The following table gives calculated formation energy, mean nearest-neighbour distance and density for 12 crystals that contain titanium. The calculations used r2SCAN and were carried out with VASP 6.6.1.

```
crystal               formation energy (eV/atom)  mean nearest-neighbour distance (Å)  density (g/cm³)
TiAu4 (I4/m)                             -0.3114                                 2.81             16.3
Hf2TiCN2 (I4/mmm)                        -1.7483                                 2.20             11.0
TiPt (Pmma)                              -1.0089                                 2.74             13.1
Ti3Ta3Al2C4 (P3m1)                       -0.8126                                 2.26              8.4
TiWO5 (C2)                               -2.7089                                 1.85              6.6
ZrTi2TaSi4Ge4 (C222)                     -0.4140                                 2.60              6.8
TiMoSi4 (P2_1/m)                         -0.3122                                 2.47              5.0
Ba4TiRuO8 (Cmmm)                         -2.8447                                 2.20              6.4
ZrTi2SnS8 (C2/m)                         -1.2716                                 2.47              3.5
Ti4AlInN2 (P-6m2)                        -1.2612                                 2.29              5.5
Ti2NbWO8 (C222)                          -2.7938                                 1.97              6.1
ZrTi6PtSi8 (Pm)                          -0.7085                                 2.49              5.5
```

The formation energy ranges from -2.8447 eV/atom for Ba4TiRuO8 to -0.3114 eV/atom for TiAu4. Crystals with a higher formation energy tend to have a larger mean nearest-neighbour distance as well, although the relation is not strict. The tendency does not hold for TiMoSi4 and TiPt. Although the formation energy of TiMoSi4 is higher (-0.3122 eV/atom compared with -1.0089 eV/atom), its mean nearest-neighbour distance, 2.47 Å, is smaller than that of TiPt, 2.74 Å. Of the crystals listed, 3 contain oxygen. Their mean formation energy is -2.7825 eV/atom, against -0.8721 eV/atom for the remainder.